## Calculated density of states near the Fermi level and work function of films with (110) faces

Below are 21 films with (110) faces with their density of states near the Fermi level and work function. All values come from PBE calculations run in CP2K 2026.2. Structures come from an earlier relaxation with PBEsol.

| crystal | crystal structure | film | DOS within 0.2 eV of the Fermi level (states/eV per atom) | work function (eV) |
|---|---|---|---|---|
| TiNbC2(110) | P4/mmm | 6.6 Å | 0.234 | 3.755 |
| MoB4(110) | Immm | 7.6 Å | 0.261 | 4.986 |
| Au(110) | fcc | 13.0 Å | 0.281 | 4.970 |
| Li3Au(110) | Fm-3m | 8.8 Å | 0.387 | 3.176 |
| Li2GaIr(110) | F-43m | 4.2 Å | 0.397 | 3.454 |
| Sr3CaZn2P3Br3(110) | – | 9 Å, Zn at the surface | 0.507 | 4.098 |
| ZrTiSi4(110) | F222 | 6.4 Å | 0.527 | 4.046 |
| Al4Ni3(110) | C2/m | 10.8 Å | 0.539 | 4.394 |
| TiNbGe4(110) | F222 | 4.3 Å | 0.541 | 4.476 |
| RuO2(110) | Pa-3 | 6.8 Å | 0.599 | 4.824 |
| CoSi2(110) | fluorite | 7.5 Å | 0.644 | 4.990 |
| AlNi2Cu(110) | Pmm2 | 8.3 Å | 0.646 | 4.813 |
| HfCd(110) | – | 9 Å, Cd at the surface | 0.788 | 3.704 |
| BaHg(110) | CsCl type | 14.4 Å | 0.794 | 2.507 |
| Ti2CuAu(110) | P4mm | 9.0 Å | 0.837 | 4.418 |
| ScHfCu2(110) | P4/mmm | 11.3 Å | 1.086 | 3.772 |
| Ni4W(110) | I4/m | 8.0 Å | 1.160 | 4.398 |
| Zr2ZnPd(110) | P4/mmm | 9.5 Å | 1.230 | 4.227 |
| HfCo2Si(110) | P4/mmm | 3.9 Å | 1.238 | 4.186 |
| AlCo(110) | CsCl type | 4.0 Å | 1.490 | 4.798 |
| CuIr(110) | P4/mmm | 11.3 Å | 1.696 | 5.217 |

No clear trend connects the density of states near the Fermi level with the work function here.